## Density of states near the Fermi level, change in volume per atom and distance to the site's neighbours for a set of point defects in crystals that contain carbon

For 9 point defects in crystals that contain carbon, density of states near the Fermi level, change in volume per atom and distance to the site's neighbours were calculated with LDA using Quantum ESPRESSO. The results are given below.

```json
[
  {"crystal": "Hf2TiC3", "crystal structure": "Immm", "defect": "16.7% N", "DOS within 0.4 eV of the Fermi level (states/eV per atom)": 0.18, "change in volume (%)": -1.022, "mean distance to neighbours (Å)": 2.2359},
  {"crystal": "TaNbC2", "crystal structure": "P-6m2", "defect": "Cl-doped, cell of 32 atoms", "DOS within 0.4 eV of the Fermi level (states/eV per atom)": 0.38, "change in volume (%)": 3.354, "mean distance to neighbours (Å)": 2.5047},
  {"crystal": "Ti2TaSiC2", "crystal structure": "P-6m2", "defect": "25% W", "DOS within 0.4 eV of the Fermi level (states/eV per atom)": 0.37, "change in volume (%)": 0.160, "mean distance to neighbours (Å)": 2.1677},
  {"crystal": "Si2GeC", "crystal structure": "Cm", "defect": "11.1% B", "DOS within 0.4 eV of the Fermi level (states/eV per atom)": 0.11, "change in volume (%)": 0.621, "mean distance to neighbours (Å)": 1.9781},
  {"crystal": "TaNbCN", "crystal structure": "P3m1", "defect": "25% Zr", "DOS within 0.4 eV of the Fermi level (states/eV per atom)": 0.38, "change in volume (%)": 1.642, "mean distance to neighbours (Å)": 2.2414},
  {"crystal": "AlW3C2", "crystal structure": "P6_3/mmc", "defect": "25% Ga", "DOS within 0.4 eV of the Fermi level (states/eV per atom)": 0.60, "change in volume (%)": -0.224, "mean distance to neighbours (Å)": 2.8857},
  {"crystal": "Hf2InC", "crystal structure": "P6_3/mmc", "defect": "25% B", "DOS within 0.4 eV of the Fermi level (states/eV per atom)": 0.36, "change in volume (%)": 1.669, "mean distance to neighbours (Å)": 2.2850},
  {"crystal": "Nb2CO", "crystal structure": "P-62m", "defect": "5.56% Hf", "DOS within 0.4 eV of the Fermi level (states/eV per atom)": 0.17, "change in volume (%)": 0.436, "mean distance to neighbours (Å)": 2.1915},
  {"crystal": "TiAlWC", "crystal structure": "P-3m1", "defect": "12.5% Zn", "DOS within 0.4 eV of the Fermi level (states/eV per atom)": 0.38, "change in volume (%)": -0.210, "mean distance to neighbours (Å)": 2.8793}
]
```

A larger distance to the site's neighbours mostly goes with a higher density of states near the Fermi level in this table. The tendency does not hold for Hf2TiC3 with 16.7% N compared with Ti2TaSiC2 with 25% W. With distance to the site's neighbours values of 2.2359 Å and 2.1677 Å, their densities of states near the Fermi level are 0.18 states/eV per atom and 0.37 states/eV per atom, so the density of states near the Fermi level of Hf2TiC3 with 16.7% N is lower.